# Ionisation energy and minimum direct gap computed for films that contain germanium

I calculated the ionisation energy and minimum direct gap of 13 films that contain germanium with LDA, using Quantum ESPRESSO, and the values are collected in the table below. I should mention that the geometries were relaxed beforehand with PBEsol.

```
crystal           crystal structure                              film  ionisation energy (eV)  minimum direct gap (eV)
SiGe3H(010)                       –  13 Å, H-capped, H at the surface                    4.42                     0.24
GeTe(100)                         –           12 Å, Ge at the surface                    4.45                     0.48
Ge4H(111)                         –  13 Å, H-capped, H at the surface                    4.55                     0.24
SiGe2(11-20)                   P3m1                   7.9 Å, H-capped                    4.67                     1.15
Si5Ge(100)                     Imm2                   7.8 Å, H-capped                    4.82                     1.09
SiGe(11-20)                wurtzite                   7.8 Å, H-capped                    4.91                     2.03
GeSiC2(11-20)                   R3m                   9.5 Å, H-capped                    4.95                     2.09
Sc2GeTe2Se2(010)               Imm2                             8.6 Å                    4.96                     0.66
Ge15Sb2N18(0001)                  –            8 Å, Sb at the surface                    5.35                     0.71
Ge3N4(0001)                  P6_3/m                             7.7 Å                    6.25                     0.82
MgGeO3(001)                    C2/c                            10.2 Å                    6.65                     2.47
GeO2(110)                    rutile                            12.5 Å                    8.21                     1.37
SiGeO4(110)                  I4_1md                             6.5 Å                    8.78                     2.95
```

I averaged the minimum direct gap separately: 2.26 eV for the 3 crystals that contain oxygen, and 0.95 eV for the rest. There is a loose tendency for crystals with a larger minimum direct gap to have a higher ionisation energy too. Compare SiGe2(11-20) with Sc2GeTe2Se2(010). The minimum direct gap of SiGe2(11-20) is 1.15 eV, that of Sc2GeTe2Se2(010) 0.66 eV, but the ionisation energy of SiGe2(11-20), 4.67 eV, is lower than that of Sc2GeTe2Se2(010), 4.96 eV.